### Density, Young's modulus, bulk modulus and volume per atom of crystals that contain gallium: calculated values

Below are the density, Young's modulus, bulk modulus and volume per atom of 9 crystals that contain gallium, all calculated with PET-MAD-S 1.6 using UPET.

\begin{tabular}{lrrrrr}
\hline
crystal & structure & density (g/cm³) & Young's modulus (GPa) & bulk modulus (GPa) & volume per atom (Å³) \\
\hline
GaIn4Sb2As3 & R3m & 5.546 & 62 & 50.1 & 29.86 \\
Ga2In2Sb2AsP & Cm & 5.329 & 69 & 52.2 & 27.99 \\
Al2Ga2SbAsP2 & Pm & 4.061 & 97 & 67.0 & 23.10 \\
AlGa2As3 & I-4m2 & 4.736 & 100 & 65.3 & 22.86 \\
ScAlGaInS6 & Cm & 3.332 & 50 & 34.8 & 22.37 \\
Ga2Au2SeS3 & Pm & 7.662 & 85 & 73.8 & 19.19 \\
Ga2PN & Pmc2\_1 & 4.977 & 174 & 118.9 & 15.38 \\
AlGaIn2N4 & Pm & 6.035 & 204 & 163.1 & 13.15 \\
YAl4Ga3N8 & Pm & 4.615 & 222 & 182.5 & 11.65 \\
\hline
\end{tabular}

Of the crystals in the table, YAl4Ga3N8 has the highest Young's modulus, at 222 GPa, and ScAlGaInS6 has the lowest Young's modulus, at 50 GPa. Crystals with a higher bulk modulus mostly have a higher Young's modulus as well. An exception to this is Ga2Au2SeS3. Its bulk modulus (73.8 GPa) is higher than that of AlGa2As3 (65.3 GPa), yet its Young's modulus (85 GPa) is lower than the 100 GPa of AlGa2As3. The mean Young's modulus is 200 GPa for the 3 crystals that contain nitrogen and 77 GPa for all other crystals in the table.